## Band gaps of crystals of space group P-4m2 that contain selenium

For 16 crystals of space group P-4m2 that contain selenium we have calculated the band gaps with PBE, and the runs were done in VASP. The results are tabulated below. Mean atomic masses are worked out from the formulae alone and are not part of the computed results.

<table>
<tr><th>crystal</th><th>band gap (eV)</th><th>mean atomic mass (u)</th></tr>
<tr><td>Be2Se</td><td>0.00</td><td>32.33</td></tr>
<tr><td>Mg3CdSe2O2</td><td>1.10</td><td>46.91</td></tr>
<tr><td>Be3Se4</td><td>0.00</td><td>48.99</td></tr>
<tr><td>Be2Se3</td><td>0.00</td><td>50.99</td></tr>
<tr><td>Zn4SeS3</td><td>1.70</td><td>54.58</td></tr>
<tr><td>Be3CdSe4</td><td>2.21</td><td>56.92</td></tr>
<tr><td>Zn2SeS</td><td>1.48</td><td>60.45</td></tr>
<tr><td>Mn2RuSe4</td><td>0.00</td><td>75.26</td></tr>
<tr><td>As2Se</td><td>0.00</td><td>76.27</td></tr>
<tr><td>Cd4SeS3</td><td>0.84</td><td>78.10</td></tr>
<tr><td>MgCd3Se4</td><td>0.91</td><td>84.68</td></tr>
<tr><td>Cd4Se3S</td><td>0.59</td><td>89.83</td></tr>
<tr><td>ZnCd5Se6</td><td>0.54</td><td>91.77</td></tr>
<tr><td>Ge2Sb3Se</td><td>0.00</td><td>98.25</td></tr>
<tr><td>Cd3HgSe4</td><td>0.07</td><td>106.71</td></tr>
<tr><td>CdHg3Se4</td><td>0.00</td><td>128.76</td></tr>
</table>

Mean atomic mass and band gap do not appear to be connected in any clear way across these crystals. The 3 crystals that contain zinc have a mean band gap of 1.24 eV, against 0.44 eV for the others.

As is usual with PBE, the band gaps here are likely smaller than measured ones.